**Calculated Poisson's ratio and bulk modulus for crystals that contain gallium**

This brief covers 6 crystals that contain gallium. The Poisson's ratio and bulk modulus in the table come from my PET-MAD-S 1.6 calculations in UPET.

<table>
<tr><th>crystal</th><th>structure</th><th>Poisson's ratio</th><th>bulk modulus (GPa)</th></tr>
<tr><td>AlGaIn2S6</td><td>R3</td><td>0.35</td><td>84.3</td></tr>
<tr><td>GaIn4As2P3</td><td>R3m</td><td>0.29</td><td>62.2</td></tr>
<tr><td>Al2GaIn3Sb3As3</td><td>Cm</td><td>0.29</td><td>51.4</td></tr>
<tr><td>Al2GaInSbAs3</td><td>P1</td><td>0.27</td><td>60.1</td></tr>
<tr><td>Ga4BiSb3</td><td>Pmm2</td><td>0.25</td><td>45.6</td></tr>
<tr><td>Li4Mg8GaAg3</td><td>Pm-3m</td><td>0.22</td><td>46.2</td></tr>
</table>

The bulk modulus is highest for AlGaIn2S6 and lowest for Ga4BiSb3, at 84.3 GPa and 45.6 GPa respectively. Crystals with a higher bulk modulus mostly have a higher Poisson's ratio as well, though not in every case. I note an exception in Al2GaInSbAs3 and Al2GaIn3Sb3As3. The bulk modulus is 60.1 GPa for Al2GaInSbAs3 and 51.4 GPa for Al2GaIn3Sb3As3, and the Poisson's ratio is 0.27 and 0.29, so the Poisson's ratio of Al2GaInSbAs3 is lower. The crystals that contain aluminium, 3 in number, average 65.3 GPa in bulk modulus, while the rest average 51.3 GPa.